Covered here: 9 crystals that contain rubidium, each with its volume per atom, shear modulus, density and formation energy as calculated by SevenNet-l3i5+D3(BJ) in SevenNet 0.13.0.

```
crystal               volume per atom (Å³)  shear modulus (GPa)  density (g/cm³)  formation energy (eV/atom)
Rb3Mo2Cl9 (P6_3/mmc)                  27.2                  6.4              3.3                      −1.529
RbGaH8N4 (P4/n)                       10.3                  9.2              2.5                      −0.436
CsRbNaScF6 (F-43m)                    16.9                 21.8              3.9                      −3.428
RbHf2AlS5O (Amm2)                     22.6                 33.5              4.7                      −1.637
RbHf2AlS4O2 (Cmmm)                    20.4                 43.2              5.1                      −1.862
RbHf2AlSO5 (Pmmm)                     16.3                 69.2              5.9                      −2.546
Rb3Ta3B2O12 (P-62m)                   13.6                 72.9              6.2                      −2.663
RbHf2AlO6 (P4/mmm)                    14.4                 82.6              6.5                      −2.958
RbNaTa2O6 (P4/mmm)                    12.9                104.5              7.3                      −2.663
```

Shear modulus and density tend to rise together here: where the shear modulus is higher, the density is usually higher too. RbGaH8N4 and Rb3Mo2Cl9 run against this tendency: RbGaH8N4 has the higher shear modulus of the two (9.2 GPa against 6.4 GPa), yet its density is lower (2.5 g/cm³ against 3.3 g/cm³). Crystals that contain oxygen, 6 in all, reach a mean shear modulus of 67.7 GPa. The remaining ones come to 12.5 GPa.